## Crystals of space group R-3m that contain oxygen: longitudinal speed of sound, elastic constant C11 and mean nearest-neighbour distance

Each row gives the calculated longitudinal speed of sound, elastic constant C11 and mean nearest-neighbour distance of one of 7 crystals of space group R-3m that contain oxygen (PET-OMat-S+D3(BJ), UPET).

| crystal | longitudinal speed of sound (km/s) | C11 (GPa) | mean nearest-neighbour distance (Å) |
|---|---|---|---|
| ScInCu2O4 | 5.8 | 187 | 1.9127 |
| LuTaO4 | 6.1 | 402 | 2.0985 |
| TaVO4 | 7.1 | 432 | 2.0795 |
| Mg3ZnO4 | 8.3 | 321 | 2.1094 |
| BaNb2P2O11 | 6.1 | 186 | 1.7416 |
| GaInCu2O4 | 5.5 | 178 | 1.9099 |
| AlInCu2O4 | 5.9 | 193 | 1.9038 |

- The elastic constant C11 ranges from 178 GPa for GaInCu2O4 to 432 GPa for TaVO4.
- Broadly, elastic constant C11 and longitudinal speed of sound rise together, so a higher elastic constant C11 usually means a higher longitudinal speed of sound.
- Compare AlInCu2O4 and BaNb2P2O11: the elastic constant C11 is 193 GPa against 186 GPa, so higher for AlInCu2O4, but the longitudinal speed of sound of AlInCu2O4, 5.9 km/s, is lower than the 6.1 km/s of BaNb2P2O11.
- Averaged over the 3 crystals that contain indium, the elastic constant C11 is 186 GPa, against 335 GPa for the remainder.